**Calculated lattice parameter a and density of crystals of space group Fd-3m that contain oxygen**

For 13 crystals of space group Fd-3m that contain oxygen, the lattice parameter a and density were calculated with SevenNet-l3i5 using SevenNet, and the values are given below. The mean atomic mass in the table is not a result of the calculations but follows from the formula.

```
crystal    a (Å)  mean atomic mass (u)  density (g/cm³)
TiO2       8.410                 26.62              1.8
CuO2       8.234                 31.85              4.5
Sc2Sn2O7  10.224                 39.94              5.5
LiReO4     8.852                 42.86              4.9
La2Mn2O7  10.393                 45.43              5.9
Cd2Ru2O7  10.257                 49.00              6.6
Lu2Mn2O7   9.899                 51.98              7.8
La2Zr2O7  10.892                 52.02              5.9
Cd2Sb2O7  10.442                 52.76              6.8
Ta2Mn2O7  10.368                 53.07              7.0
Y2Hf2O7   10.524                 58.80              7.4
Cd2Re2O7  10.380                 64.48              8.4
Nd2Ir2O7  10.473                 71.36              9.1
```

The smallest lattice parameter a was calculated for CuO2 and the largest for La2Zr2O7, with values of 8.234 Å and 10.892 Å respectively. Where the mean atomic mass is higher, the lattice parameter a is mostly larger too. One exception is given by Cd2Re2O7, whose mean atomic mass (64.48 u) is higher than that of La2Zr2O7 (52.02 u) while its lattice parameter a (10.380 Å) is smaller than that of La2Zr2O7 (10.892 Å).